# Calculated values of change in volume per atom, maximum gap near the Fermi level and maximum atomic spin moment for point defects in crystals that contain zinc

Listed below are the change in volume per atom, maximum gap near the Fermi level and maximum atomic spin moment of 14 point defects in crystals that contain zinc, as calculated with PBEsol in the unnamed code.

```
crystal     crystal structure                                                                 defect  change in volume (%)  max. gap near the Fermi level (eV)  max. spin moment of an atom (μB)
ZnSiO3                    R-3                                             Au-doped, cell of 40 atoms                  2.58                                1.79                              0.48
Mg2Zn3S5                  R3m                                             Sb-doped, cell of 40 atoms                  1.48                                1.28                              0.20
Mg2Zn5O7                  R3m                                             Ag-doped, cell of 42 atoms                  1.23                                0.76                              0.27
MgZn4CdO6                  Cm                                             Mn-doped, cell of 24 atoms                  0.72                                0.33                              3.79
MgZn3O4                    Cm  Mn-doped, −2.4% biaxial strain in the (11-20) plane, cell of 32 atoms                  0.49                                0.34                              3.75
Mg3ZnO4                  R-3m                                              N-doped, cell of 32 atoms                  0.43                                2.56                              0.43
Mg3Zn2CdO6               P3m1                                                                4.17% N                  0.29                                0.93                              0.42
ZnS                  wurtzite                                             Pd-doped, cell of 36 atoms                  0.25                                1.37                              0.76
MgZn6CdO8                  Cm                                              N-doped, cell of 32 atoms                  0.02                                0.55                              0.33
Mg2ZnO3                 P-3m1                                             Cu-doped, cell of 48 atoms                 -0.04                                1.32                              0.57
ZnSiN2                  I-42d                                             Cu-doped, cell of 40 atoms                 -0.19                                2.44                              0.46
ZnF2                     Pbcn                                                                 25% Cu                 -0.55                                1.66                              0.72
Y2ZnNiO6                  R-3                                             Al-doped, cell of 40 atoms                 -1.04                                0.84                              0.25
ZnSnF6                    R-3                                             Ga-doped, cell of 32 atoms                 -3.87                                3.83                              0.09
```

The largest maximum atomic spin moment in the table is found for Mn-doped MgZn4CdO6 (3.79 μB), and the smallest maximum atomic spin moment for Ga-doped ZnSnF6 (0.09 μB). For the crystals considered here, maximum atomic spin moment and maximum gap near the Fermi level vary largely independently of each other.